**Substitution energy, distance to the site's neighbours and maximum gap near the Fermi level in point defects in crystals that contain hafnium**

Listed here are 8 point defects in crystals that contain hafnium with their substitution energy, distance to the site's neighbours and maximum gap near the Fermi level, as calculated with r2SCAN+D3(BJ)-ATM in the unnamed plane-wave code.

\begin{tabular}{lrrrrr}
\hline
crystal & crystal structure & defect & substitution energy (eV) & mean distance to neighbours (Å) & max. gap near the Fermi level (eV) \\
\hline
HfW2O8 & P-3m1 & Mo-doped, cell of 33 atoms & 0.687 & 1.76 & 4.11 \\
Hf3TiO8 & P-43m & Y-doped, cell of 48 atoms & 2.319 & 2.12 & 3.90 \\
HfO2 & P4\_2/nmc & Bi-doped, cell of 48 atoms & 8.903 & 2.17 & 3.59 \\
ZrHf2TiO8 & P-42m & Ta-doped, cell of 48 atoms & 3.086 & 2.18 & 3.49 \\
HfNb3O6 & R-3 & La-doped, cell of 40 atoms & 1.780 & 2.34 & 1.08 \\
HfS2 & CdI2 type & Rh-doped, cell of 27 atoms & 5.091 & 2.44 & 1.44 \\
HfS3 & P2\_1/m & Zr-doped, cell of 48 atoms & -0.197 & 2.64 & 1.45 \\
ZrHf2S6 & P-3m1 & Cl-doped, cell of 36 atoms & -0.205 & 2.68 & 1.17 \\
\hline
\end{tabular}

Where one crystal has a larger maximum gap near the Fermi level than another, its distance to the site's neighbours is usually smaller. Zr-doped HfS3 has a larger maximum gap near the Fermi level than La-doped HfNb3O6 (1.45 eV against 1.08 eV), yet its distance to the site's neighbours is larger: 2.64 Å against 2.34 Å. The distance to the site's neighbours ranges from 1.76 Å for Mo-doped HfW2O8 to 2.68 Å for Cl-doped ZrHf2S6. I compared the 3 crystals that contain sulfur with the remainder. Their mean distance to the site's neighbours is 2.59 Å, that of the others 2.11 Å. Defect energies in this entry are for neutral defects whose atoms are exchanged with the pure elements.